## Formation energy, mean nearest-neighbour distance and density for a set of crystals of three elements

Calculations with PBE in GPAW supply the formation energy, mean nearest-neighbour distance and density of 12 crystals of three elements, and these values make up the table below. It should be kept in mind that the mean atomic mass follows from the formula alone and is not a computed result.

```
crystal            formation energy (eV/atom)  mean nearest-neighbour distance (Å)  mean atomic mass (u)  density (g/cm³)
Ta2CO (P-6m2)                           -1.12                               2.2509                 97.48             14.2
NiCu2Pt (Cmmm)                          -0.02                               2.6104                 95.22             12.3
Hf2SeN (Pmm2)                           -1.06                               2.4525                112.49             11.7
Hf3SiO8 (R-3)                           -3.03                               1.9211                 57.63              9.0
HfVB4 (Immm)                            -0.79                               1.9823                 45.45              8.4
MgAg4Ge (P-6m2)                         -0.02                               2.7416                 88.07              8.1
TiMoGe (P3m1)                           -0.02                               2.6314                 72.15              7.2
TaGaSe4 (Cmmm)                          -0.46                               2.5354                 94.43              6.4
Ti3NbSi4 (Pmmm)                         -0.48                               2.6032                 43.61              4.8
Al2SnO5 (P-1)                           -2.36                               1.9021                 31.58              4.8
Na3AuBr4 (I4/mmm)                       -1.21                               2.9442                 73.19              4.6
Mg14SiBi (Amm2)                          0.02                               3.0984                 36.08              2.6
```

The mean nearest-neighbour distance is largest for Mg14SiBi, which reaches 3.0984 Å, and smallest for Al2SnO5, which has 1.9021 Å. On the whole, crystals with a larger mean nearest-neighbour distance also have a higher formation energy. One exception is Na3AuBr4. Its mean nearest-neighbour distance of 2.9442 Å exceeds the 2.5354 Å of TaGaSe4, while its formation energy, at -1.21 eV/atom, is lower than that of TaGaSe4, at -0.46 eV/atom.